### Calculated volume per atom and density of crystals that contain sulfur

The table summarizes PET-MAD-S 1.6 results from UPET for the volume per atom and density of 19 crystals that contain sulfur. Only the mean atomic mass is not computed here. It is fixed by the formula of each crystal.

<table>
<tr><th>crystal</th><th>structure</th><th>mean atomic mass (u)</th><th>volume per atom (Å³)</th><th>density (g/cm³)</th></tr>
<tr><td>Ba2SrSO6</td><td>Fm-3m</td><td>49.0</td><td>13.619</td><td>5.979</td></tr>
<tr><td>ZnS2</td><td>Pa-3</td><td>43.2</td><td>17.470</td><td>4.103</td></tr>
<tr><td>CdZnS2</td><td>Pmmn</td><td>60.5</td><td>18.192</td><td>5.520</td></tr>
<tr><td>Mg3B2S6</td><td>Pnnm</td><td>26.1</td><td>18.430</td><td>2.350</td></tr>
<tr><td>Zn2BeSeS2</td><td>Imm2</td><td>47.1</td><td>18.680</td><td>4.191</td></tr>
<tr><td>Li3PS4</td><td>I-42m</td><td>22.5</td><td>19.490</td><td>1.917</td></tr>
<tr><td>Cu2HgGeS4</td><td>I-42m</td><td>66.1</td><td>19.900</td><td>5.513</td></tr>
<tr><td>TaCu3S4</td><td>P-43m</td><td>62.5</td><td>20.757</td><td>4.998</td></tr>
<tr><td>Pt2TeSe2S</td><td>Cm</td><td>118.0</td><td>22.644</td><td>8.650</td></tr>
<tr><td>HfSnS4</td><td>Cmmm</td><td>70.9</td><td>22.752</td><td>5.175</td></tr>
<tr><td>ZnHg4S5</td><td>I-4m2</td><td>102.8</td><td>24.669</td><td>6.920</td></tr>
<tr><td>Ba2NbSbS6</td><td>P-3m1</td><td>68.2</td><td>26.279</td><td>4.307</td></tr>
<tr><td>In4TeS3</td><td>Pm</td><td>85.4</td><td>26.934</td><td>5.264</td></tr>
<tr><td>Na2SrSiS4</td><td>P-42_1m</td><td>36.2</td><td>27.410</td><td>2.196</td></tr>
<tr><td>Pb2SeS</td><td>Imma</td><td>131.4</td><td>28.153</td><td>7.748</td></tr>
<tr><td>RbBiS2</td><td>R-3m</td><td>89.6</td><td>29.024</td><td>5.129</td></tr>
<tr><td>Mg2Cd4Te5S</td><td>Cm</td><td>97.4</td><td>32.646</td><td>4.952</td></tr>
<tr><td>Cd5Te4S</td><td>R3m</td><td>110.5</td><td>33.108</td><td>5.540</td></tr>
<tr><td>Ba3ZnP2S</td><td>P4/mmm</td><td>81.6</td><td>33.381</td><td>4.060</td></tr>
</table>

- Looking down the table, the crystals with a larger volume per atom mostly show a higher mean atomic mass as well.
- Na2SrSiS4 does not fit this tendency: its volume per atom is larger than that of Cu2HgGeS4 (27.410 Å³ against 19.900 Å³), yet its mean atomic mass is lower (36.2 u against 66.1 u).
- Compare Pt2TeSe2S (volume per atom 22.644 Å³, mean atomic mass 118.0 u) with HfSnS4 (volume per atom 22.752 Å³, mean atomic mass 70.9 u): nearly equal in volume per atom, yet clearly apart in mean atomic mass.
- Among these crystals, Ba3ZnP2S has the largest volume per atom at 33.381 Å³, while Ba2SrSO6 has the smallest at 13.619 Å³.

These calculations cannot show whether all of the crystals here can be made, and a few of them exist only on paper so far.